For 6 crystals that contain zinc, the table gives the minimum direct gaps as calculated with PBE+D3. The calculations were run in VASP. Before these calculations, the structures had been relaxed with a different method, r2SCAN. The mean atomic mass in the table is not a result of the calculations. It follows directly from the chemical formula.

```
crystal        structure  mean atomic mass (u)  minimum direct gap (eV)
ZnTe         zinc blende                 96.49                      1.2
Ca5ZnO6            P-6m2                 30.15                      2.6
MgZnCd4Te6            Cm                108.74                      0.9
Mg2ZnHgO4           Amm2                 47.32                      0.7
Zn2Cd3Sn3O8           C2                 59.51                      1.1
ZnCd2Se2S          I-4m2                 80.03                      0.8
```

For these crystals, the minimum direct gap does not follow the mean atomic mass in any clear way. Of the crystals in the table, Ca5ZnO6 has the largest minimum direct gap, at 2.6 eV, and Mg2ZnHgO4 has the smallest, at 0.7 eV.